### Computed basal-plane phonon-limited resistivity at 300 K and density for a set of crystals that contain nitrogen

This table lists 16 crystals that contain nitrogen together with their basal-plane phonon-limited resistivity at 300 K and density, each computed with PBEsol as implemented in the unnamed code.

```
crystal     structure  basal-plane phonon-limited resistivity at 300 K (μΩ cm)  density (g/cm³)
Ti2N            P-31m                                                       94             5.10
Zr3N             R-3c                                                       65             6.76
HfNbN2       P6_3/mmc                                                       60            11.38
Zr2CN           P-3m1                                                       37             7.05
Zr4CN2         I4/mmm                                                       34             6.94
HfTi2CN2       I4/mmm                                                       32             8.40
TiRuMo2N4        P3m1                                                       27             8.51
ZrHf3N4         P-6m2                                                       27            12.31
Zr2HfNbN4       I-4m2                                                       25             9.32
HfTi2TaN4       I-4m2                                                       24            10.43
Ti3NbAl2N2       P3m1                                                       20             5.03
Ti4CN3         P4/mmm                                                       17             5.40
TiNbCN            R3m                                                       16             6.78
Ti2TaC2N        P-3m1                                                       15             8.65
Nb2Mo2CN3        P3m1                                                       12             8.70
ScHfN2         P4/nmm                                                       11             9.29
```

The highest density in the table belongs to ZrHf3N4 (12.31 g/cm³), and the lowest to Ti3NbAl2N2 (5.03 g/cm³). The data provide no clear evidence of a correlation between the density and the basal-plane phonon-limited resistivity at 300 K. Averaged over the 6 crystals that contain hafnium, the density is 10.19 g/cm³. For the other crystals the mean is 6.89 g/cm³. Despite an almost identical density, at 5.10 g/cm³ for Ti2N and 5.03 g/cm³ for Ti3NbAl2N2, the two crystals differ markedly in basal-plane phonon-limited resistivity at 300 K: 94 μΩ cm against 20 μΩ cm.